**Poisson's ratio and maximum zone-centre phonon frequency without LO shift of crystals that contain germanium**

Below you'll find 11 crystals that contain germanium with their Poisson's ratio and maximum zone-centre phonon frequency without LO shift. These are calculated values. The method was CHGNet 0.3.0, run in the chgnet package. The mean atomic mass column comes straight from the formula, not from any calculation.

```
crystal,mean atomic mass (u),Poisson's ratio,"max. phonon at Γ, no LO shift (cm⁻¹)"
Ni3Ge (Cu3Au type),62.18,0.4137,199
HfGeO4 (I-4m2),52.52,0.4217,669
HfGeO4 (Pmn2_1),52.52,0.3271,758
ZrHfGe2O8 (C222),45.25,0.3855,818
Si5Ge3 (Amm2),44.79,0.4445,341
GeSnO4 (Cmmm),42.56,0.3336,734
V3GeS4O (P-6m2),41.08,0.3265,930
ZrGeO4 (Pmn2_1),37.98,0.3227,751
GeO2 (rutile),34.88,0.2721,766
Ca2VGeO6 (P4/mmm),29.97,0.3257,668
Ca2TiGeO6 (P4/mmm),29.66,0.2786,784
```

Si5Ge3 has the highest Poisson's ratio in the table, at 0.4445. GeO2 has the lowest, at 0.2721. Crystals with a higher Poisson's ratio mostly have a higher mean atomic mass as well. It is a tendency, not a strict rule.

Si5Ge3 is one case that doesn't fit. Its Poisson's ratio of 0.4445 is higher than the 0.3271 of HfGeO4 (Pmn2_1). Its mean atomic mass of 44.79 u is lower than the 52.52 u of HfGeO4 (Pmn2_1). HfGeO4 (Pmn2_1) and Ca2VGeO6 have nearly the same Poisson's ratio, 0.3271 and 0.3257. Their mean atomic mass differs clearly, 52.52 u against 29.97 u.